## Computed band gap and volume per atom of crystals of space group R3m that contain sulfur

This table holds calculated band gap and volume per atom for 9 crystals of space group R3m that contain sulfur. The calculations used r2SCAN+rVV10 and were run in the unnamed code. I did not calculate the mean atomic mass. It comes directly from the chemical formula.

```
crystal,band gap (eV),mean atomic mass (u),volume per atom (Å³)
Cd2Hg2SeS3,0.28,100.14,26.1
Sc2TeS2,0.31,56.33,23.6
As4Te3S3,0.32,77.87,24.1
BiSbTe2S,0.44,123.60,30.9
Hg2Pb2SeS3,0.83,123.84,30.6
MoSeS,0.94,68.99,19.3
MoS2,1.02,53.36,18.0
CdZnS2,1.76,60.48,22.1
MgPbSeS,1.99,85.63,27.1
```

The volume per atom is largest for BiSbTe2S (30.9 Å³) and smallest for MoS2 (18.0 Å³). Crystals with a larger volume per atom mostly have a higher mean atomic mass as well. An exception to this is Sc2TeS2. Its volume per atom (23.6 Å³) is larger than that of MoSeS (19.3 Å³), yet its mean atomic mass (56.33 u) is lower than the 68.99 u of MoSeS.